The values of densities of states near the Fermi level below were calculated, not measured. They cover 10 crystals that contain nitrogen and were obtained with AM05 in Quantum ESPRESSO. The crystal structures were relaxed beforehand with r2SCAN. The mean atomic mass comes directly from the formula, not from the calculations.

| crystal | structure | DOS within 0.2 eV of the Fermi level (states/eV per atom) | mean atomic mass (u) |
|---|---|---|---|
| ZrHf2NbN4 | P4/mmm | 0.349 | 74.6 |
| TiNb2CN2 | P3m1 | 0.456 | 45.6 |
| Ta2WMoN4 | P3m1 | 0.307 | 87.2 |
| Ti2TaNbN4 | Cmmm | 0.422 | 53.2 |
| NbN | NiAs type | 0.316 | 53.5 |
| NbMo3CN3 | P3m1 | 0.326 | 54.3 |
| TaNbN2 | Imm2 | 0.078 | 75.5 |
| TiMo3CN3 | P3m1 | 0.315 | 48.7 |
| ZrV2N3 | I4/mmm | 0.656 | 39.2 |
| Bi3N5 | Imm2 | 0.320 | 87.1 |

- Of all entries, ZrV2N3 has the highest density of states near the Fermi level (0.656 states/eV per atom). TaNbN2 has the lowest (0.078 states/eV per atom).
- Crystals with a higher density of states near the Fermi level mostly have a lower mean atomic mass.
- ZrHf2NbN4 and TiMo3CN3 go against the tendency. The density of states near the Fermi level is higher for ZrHf2NbN4, at 0.349 states/eV per atom against 0.315 states/eV per atom. Its mean atomic mass is still higher, at 74.6 u against 48.7 u.
- With a density of states near the Fermi level of 0.316 states/eV per atom, NbN nearly matches Bi3N5 at 0.320 states/eV per atom. The mean atomic mass is 53.5 u for NbN but 87.1 u for Bi3N5.